Computed values of formation energy, density and volume per atom for crystals of three elements

UPET calculations with PET-OMAD-S provided the formation energy, density and volume per atom of the 8 crystals of three elements in the table. Values of the mean atomic mass were not calculated but follow from the composition stated in the formula.

| crystal | formation energy (eV/atom) | density (g/cm³) | mean atomic mass (u) | volume per atom (Å³) |
|---|---|---|---|---|
| Y3TiN4 (Pm-3m) | -1.728 | 5.9 | 46.33 | 13.1 |
| Cd2AsP3 (C2) | -0.082 | 4.8 | 65.44 | 22.4 |
| Ti6Al5Ga (C2/m) | -0.426 | 4.4 | 40.99 | 15.6 |
| Zr2Al3C4 (P6_3/mmc) | -0.518 | 4.8 | 34.60 | 11.9 |
| PdTeSe (Pca2_1) | -0.301 | 8.1 | 104.33 | 21.5 |
| TaNb2N3 (P-3m1) | -1.161 | 10.8 | 68.13 | 10.5 |
| CuInS2 (P3m1) | -0.425 | 5.3 | 60.62 | 18.9 |
| In2CS (P3m1) | 0.262 | 5.5 | 68.43 | 20.6 |

The volume per atom and the formation energy tend to increase together across the table. Although Y3TiN4 has a larger volume per atom than Zr2Al3C4 (13.1 Å³ and 11.9 Å³), its formation energy of -1.728 eV/atom is lower than the -0.518 eV/atom of Zr2Al3C4. The volume per atom is largest for Cd2AsP3, at 22.4 Å³, and smallest for TaNb2N3, at 10.5 Å³.